For 11 crystals that contain iodine, the formation energy and band gap were calculated with PBE. The calculations were done in ABINIT 10.8.3. The table shows the results.

| crystal | structure | formation energy (eV/atom) | band gap (eV) |
|---|---|---|---|
| Cs4TiSnI12 | R-3m | -1.179 | 0.5 |
| Cs2SnPbI6 | P4/mmm | -1.107 | 0.9 |
| TlPbI3 | cubic perovskite | -0.659 | 1.4 |
| Rb2SnI4Br2 | Imm2 | -1.102 | 0.4 |
| Rb2InAuI6 | Fm-3m | -0.887 | 0.0 |
| K2SnI4BrCl | I4mm | -1.094 | 0.4 |
| Ba3SrI4F4 | I4mm | -2.932 | 4.2 |
| Cs2SnI4BrCl | I4mm | -1.188 | 0.5 |
| KI | rock salt | -1.607 | 3.8 |
| Rb2SnI4BrCl | I4mm | -1.135 | 0.4 |
| BaSrI2F2 | Imma | -2.926 | 4.3 |

- Of all crystals in the table, BaSrI2F2 has the largest band gap, at 4.3 eV. Rb2InAuI6 has the smallest band gap, at 0.0 eV.
- Crystals with a larger band gap tend to have a lower formation energy. This is a general trend and not a strict rule.
- The trend does not hold for TlPbI3 and Rb2SnI4BrCl. TlPbI3 has a band gap of 1.4 eV, while Rb2SnI4BrCl has 0.4 eV. However, TlPbI3 has a formation energy of -0.659 eV/atom, which is higher than the -1.135 eV/atom of Rb2SnI4BrCl.
- Of the crystals in the table, 6 contain tin. Their mean band gap is 0.5 eV. The mean band gap of all others is 2.7 eV.